Calculations with PET-MAD-S 1.6 in UPET provided the change in volume per atom and distance to the site's neighbours of the 20 point defects in crystals that contain yttrium in the table.

```
crystal    crystal structure                                           defect  change in volume (%)  mean distance to neighbours (Å)
YAuO2               P6_3/mmc                       Al-doped, cell of 32 atoms                 -4.40                           1.9993
YSb                rock salt                       Hf-doped, cell of 32 atoms                 -1.32                           2.9838
YSc2N3                  Immm                       Al-doped, cell of 30 atoms                 -1.29                           2.2122
YAl2             cubic Laves                       Si-doped, cell of 24 atoms                 -1.16                           2.7812
YRh3B                  Pm-3m                       Hf-doped, cell of 35 atoms                 -0.81                           2.8666
LaY                     P3m1                                          4.17% K                 -0.46                           3.8362
YOs2                P6_3/mmc                                           25% Ca                 -0.31                           3.1519
YSc2InN4                P2/m                                            25% O                 -0.28                           2.3574
Y2Sc3N5                 C2/m                       Hf-doped, cell of 30 atoms                  0.11                           2.2527
YGa3Pt                 I-4m2                       Al-doped, cell of 25 atoms                  0.20                           2.4892
LaYZn5Pd5               P3m1                       Ga-doped, cell of 36 atoms                  0.29                           2.6797
Y5Si3               P6_3/mcm                       Ga-doped, cell of 32 atoms                  0.59                           3.2308
YCu                CsCl type                       Ga-doped, cell of 32 atoms                  0.67                           3.0446
NaYS2                   R-3m                       Sr-doped, cell of 28 atoms                  0.83                           2.9316
YNbSi4                  Amm2                       Sc-doped, cell of 30 atoms                  1.21                           2.7633
YPtBi                    R3m  25% Zn, −1.5% biaxial strain in the (111) plane                  1.81                           2.9220
YB6                    Pm-3m                        P-doped, cell of 56 atoms                  2.48                           1.8634
YSi2                  P6/mmm                       In-doped, cell of 24 atoms                  2.56                           2.5093
YNi2B2C               I4/mmm                                           10% Au                  2.59                           2.2729
YSc6N7                  C2/m                                          14.3% S                  7.50                           2.5056
```

The change in volume per atom and the distance to the site's neighbours show no systematic relation here. For the 4 crystals that contain nitrogen, the mean distance to the site's neighbours is 2.3320 Å. For the remaining crystals it is 2.7704 Å.